**Summary of calculated mean nearest-neighbour distance, formation energy and density in crystals that contain platinum**

Below are 11 crystals that contain platinum with their mean nearest-neighbour distance, formation energy and density, each calculated with r2SCAN using the unnamed plane-wave code.

| crystal | mean nearest-neighbour distance (Å) | formation energy (eV/atom) | density (g/cm³) |
|---|---|---|---|
| TaPt2Mo (Pmm2) | 2.7644 | -0.53 | 17.7 |
| Na2PtC2 (P-3m1) | 1.9574 | -0.18 | 4.9 |
| PtSnTe4 (Imma) | 2.7470 | -0.27 | 7.2 |
| PtS2 (Pa-3) | 2.4072 | -0.18 | 8.5 |
| Sr2TiPtO6 (I4/m) | 2.0832 | -2.60 | 7.1 |
| PtRu11 (Pmm2) | 2.6255 | 0.00 | 13.3 |
| Co4PtSi10 (C2/m) | 2.2965 | -0.43 | 6.0 |
| NiPtSiGe (Pmc2_1) | 2.3669 | -0.47 | 10.4 |
| YInPt2P (P4/nmm) | 2.6432 | -0.86 | 10.6 |
| NiPtSiGe (Pmn2_1) | 2.3690 | -0.47 | 10.3 |
| Al6Cu5Pt (Pmmm) | 2.5752 | -0.34 | 7.1 |

As a rule, the density is higher where the mean nearest-neighbour distance is larger, with some exceptions. Compare PtSnTe4 and NiPtSiGe (Pmc2_1). The mean nearest-neighbour distance is larger for PtSnTe4 (2.7470 Å against 2.3669 Å), but the density of PtSnTe4 is lower (7.2 g/cm³ against 10.4 g/cm³), contrary to the trend.

Al6Cu5Pt and NiPtSiGe (Pmn2_1) also go against the tendency. The mean nearest-neighbour distance of Al6Cu5Pt is larger (2.5752 Å against 2.3690 Å), but its density (7.1 g/cm³) is lower than that of NiPtSiGe (Pmn2_1) (10.3 g/cm³). The density is highest for TaPt2Mo, with 17.7 g/cm³, and lowest for Na2PtC2, with 4.9 g/cm³.